Table of mean nearest-neighbour distance and lattice parameter c for crystals of space group R3c

The table below lists the mean nearest-neighbour distance and lattice parameter c of 11 crystals of space group R3c, which I calculated with PBEsol in CP2K.

| crystal | mean nearest-neighbour distance (Å) | c (Å) |
|---|---|---|
| ScBiO3 | 2.1184 | 14.40 |
| NaNbO3 | 2.0052 | 13.74 |
| LaBiO3 | 2.3510 | 15.26 |
| AlBiO3 | 1.9986 | 13.33 |
| ZnGeO3 | 1.9150 | 13.21 |
| RuBiO3 | 2.1153 | 12.53 |
| ZnSnO3 | 2.0214 | 14.13 |
| ScAlO3 | 1.9198 | 13.20 |
| AlGaO3 | 1.8960 | 13.25 |
| BiFeO3 | 2.0257 | 13.76 |
| MgSiO3 | 1.8213 | 12.37 |

The lattice parameter c ranges from 12.37 Å for MgSiO3 to 15.26 Å for LaBiO3. As a rule, though with some exceptions, I find a larger mean nearest-neighbour distance for crystals whose lattice parameter c is larger. For AlBiO3 and RuBiO3, the trend is reversed: AlBiO3 has the larger lattice parameter c of the two (13.33 Å and 12.53 Å), but the mean nearest-neighbour distance of AlBiO3 (1.9986 Å) is smaller than that of RuBiO3 (2.1153 Å). A similar departure occurs for AlGaO3 relative to ScAlO3: the lattice parameter c is larger for AlGaO3 (13.25 Å versus 13.20 Å), but the mean nearest-neighbour distance is smaller for AlGaO3 (1.8960 Å versus 1.9198 Å).